The table contains 12 crystals that contain tantalum together with their densities of states near the Fermi level, which were calculated with PBEsol in SIESTA 5.4.2. The mean atomic mass in the table was not a result of the calculations but followed directly from the formula of each crystal.

| crystal | mean atomic mass (u) | DOS within 0.2 eV of the Fermi level (states/eV per atom) |
|---|---|---|
| Ta3Co3SiGe2 (P-6) | 99.22 | 0.76 |
| Ta4PtSnC4 (P3m1) | 108.56 | 0.59 |
| TaAl2 (P6_222) | 78.30 | 0.68 |
| Zr2TaC (P6_3/mmc) | 93.85 | 0.91 |
| TaCu (P4/mmm) | 122.25 | 0.83 |
| TaGaSi (P3_212) | 92.92 | 0.39 |
| TaMo (CsCl type) | 138.45 | 0.58 |
| SrTaSi2Sn2 (Amm2) | 93.69 | 0.52 |
| TaCrP8 (C2) | 48.07 | 0.25 |
| TaCr2MoN4 (Pmm2) | 54.62 | 0.47 |
| Ta2NbSi2Ge4 (C222) | 89.06 | 0.39 |
| TiTaC2 (R-3m) | 63.21 | 0.29 |

The highest density of states near the Fermi level in the table was found for Zr2TaC, at 0.91 states/eV per atom, while the lowest density of states near the Fermi level was that of TaCrP8, at 0.25 states/eV per atom. When the crystals were compared, those with a higher mean atomic mass mostly also had a higher density of states near the Fermi level.

This did not hold for TaMo and Zr2TaC. The mean atomic mass of TaMo was higher, 138.45 u against 93.85 u, yet its density of states near the Fermi level was lower, 0.58 states/eV per atom against 0.91 states/eV per atom. A second departure from the tendency appeared for SrTaSi2Sn2 against TaAl2. The higher mean atomic mass belonged to SrTaSi2Sn2 (93.69 u, compared with 78.30 u for TaAl2), but the density of states near the Fermi level we calculated for SrTaSi2Sn2 (0.52 states/eV per atom) is lower than that for TaAl2 (0.68 states/eV per atom). With a mean atomic mass of 93.85 u, Zr2TaC was almost level with TaGaSi, which had 92.92 u. The density of states near the Fermi level of the two, however, was 0.91 states/eV per atom and 0.39 states/eV per atom, a clear difference.